A table of density of states near the Fermi level and Fermi velocity for crystals of space group P3m1

Listed in the table are the density of states near the Fermi level and Fermi velocity of 11 crystals of space group P3m1, computed with WC using the FLEUR code. Keep in mind that a different method, PBE, was used to relax the crystal structures before these calculations were done. Unlike the other columns, the mean atomic mass needs no calculation of this kind, since it is fixed by the formula.

```
crystal	DOS within 0.2 eV of the Fermi level (states/eV per atom)	mean Fermi velocity (×10⁵ m/s)	mean atomic mass (u)
In2NiSn	0.534	6.88	101.76
TaNbN2	0.253	3.26	75.47
NbRuN2	0.417	5.05	55.50
AlCoCu	0.877	2.52	49.82
HfNbN2	0.696	2.75	74.85
LiGaTeS	0.250	4.90	59.08
TaNbCN	0.519	3.67	74.97
HfMoCN	0.369	3.83	75.11
AlInBiAs	0.173	3.29	106.43
GeSn2Pb	0.249	4.10	129.31
GaInAsN	0.318	4.04	68.37
```

Of all the crystals in the table, In2NiSn has the highest Fermi velocity, at 6.88 ×10⁵ m/s, and AlCoCu the lowest Fermi velocity, at 2.52 ×10⁵ m/s. In this table the density of states near the Fermi level and the Fermi velocity show no clear relation to each other.